For 6 crystals of three elements we calculated the basal-plane lattice thermal conductivity at 300 K, bulk modulus and mean nearest-neighbour distance with PBEsol, using Quantum ESPRESSO. The results are collected in the table below.

| crystal | basal-plane lattice thermal conductivity at 300 K (W/(m K)) | bulk modulus (GPa) | mean nearest-neighbour distance (Å) |
|---|---|---|---|
| InBN2 (I-42d) | 29 | 228.90 | 1.7464 |
| AgBO2 (I-42d) | 8 | 209.67 | 1.7175 |
| InAlN2 (R3m) | 89 | 162.37 | 1.9505 |
| ZrGeC2 (R3m) | 79 | 150.63 | 2.0428 |
| B2SbP (P-4m2) | 210 | 132.06 | 2.0640 |
| AlBAs2 (P-4m2) | 86 | 95.63 | 2.2159 |

The highest bulk modulus in the table is that of InBN2 (228.90 GPa), and the lowest is that of AlBAs2 (95.63 GPa). Crystals with a higher bulk modulus generally have a smaller mean nearest-neighbour distance. The comparison of InBN2 with AgBO2 runs counter to this trend. Although InBN2 has the higher bulk modulus of the two (228.90 GPa against 209.67 GPa), its mean nearest-neighbour distance is larger (1.7464 Å against 1.7175 Å).